### A table of minimum optical phonon frequency and lattice parameter a for crystals of space group P6_3/mmc that contain oxygen

Using VASP with LDA, the minimum optical phonon frequency and lattice parameter a of 11 crystals of space group P6_3/mmc that contain oxygen were calculated, and they are listed in the following table. The column for mean atomic mass follows from the formula of each crystal and does not depend on the calculations.

```
crystal	min. optical phonon at Γ (cm⁻¹)	a (Å)	mean atomic mass (u)
MgO	297.1	3.46	20.15
SrO	125.0	4.20	51.81
AlCuO2	75.6	2.82	30.63
NaTaO2	61.6	2.92	58.98
LiTaO2	55.5	2.87	54.97
GaCuO2	51.1	2.94	41.32
CuScO2	50.7	3.17	35.12
InCuO2	37.2	3.28	52.59
LiInO2	-129.1	3.26	38.44
LiScO2	-134.3	3.15	20.97
LiGaO2	-219.9	2.96	27.17
```

The mean atomic mass does not follow the minimum optical phonon frequency in any clear way for these crystals. For AlCuO2 75.6 cm⁻¹, GaCuO2 51.1 cm⁻¹, InCuO2 37.2 cm⁻¹, one element goes down its group from crystal to crystal, and each step lowers the minimum optical phonon frequency.

Grouping the crystals shows that the 4 which contain lithium reach a mean minimum optical phonon frequency of -107.0 cm⁻¹, against 99.8 cm⁻¹ for the others. The minimum optical phonon frequency ranges from -219.9 cm⁻¹ for LiGaO2 to 297.1 cm⁻¹ for MgO. A negative entry in this phonon table represents an imaginary frequency. Where one appears, the structure cannot be stable in the given form.